For 11 sheets that contain cadmium, the minimum direct gap, ionisation energy, electron affinity and mean nearest-neighbour distance given here were calculated with PBEsol, using Quantum ESPRESSO.

| crystal | minimum direct gap (eV) | ionisation energy (eV) | electron affinity (eV) | mean nearest-neighbour distance (Å) |
|---|---|---|---|---|
| ZnCdCl4 | 4.105 | 7.761 | 3.656 | 2.49 |
| CdGeI6 | 0.430 | 6.061 | 5.651 | 2.78 |
| CdHgCl4 | 2.714 | 7.571 | 4.856 | 2.64 |
| Sc2CdSe4 | 1.352 | 5.431 | 4.173 | 2.54 |
| CdMoTeO6 | 3.285 | 8.019 | 4.811 | 1.87 |
| CdMoSO6 | 3.145 | 8.761 | 5.623 | 1.74 |
| ZnCdF4 | 3.918 | 8.757 | 4.838 | 2.08 |
| CaCdCl4 | 4.166 | 7.993 | 3.885 | 2.65 |
| CdGeCl6 | 2.692 | 7.673 | 4.984 | 2.35 |
| CdGeBr6 | 1.570 | 6.917 | 5.347 | 2.53 |
| In2Cd2O5 | 0.942 | 7.716 | 6.813 | 2.23 |

Where the ionisation energy is higher, the mean nearest-neighbour distance is mostly smaller. CaCdCl4 goes against this trend. Its ionisation energy is higher than that of CdGeCl6, 7.993 eV against 7.673 eV. Yet its mean nearest-neighbour distance is larger, 2.65 Å against 2.35 Å. A similar ionisation energy does not mean a similar mean nearest-neighbour distance here: CdMoTeO6 and CaCdCl4 have ionisation energies of 8.019 eV and 7.993 eV, but mean nearest-neighbour distances of 1.87 Å and 2.65 Å. The mean nearest-neighbour distance ranges from 1.74 Å for CdMoSO6 to 2.78 Å for CdGeI6.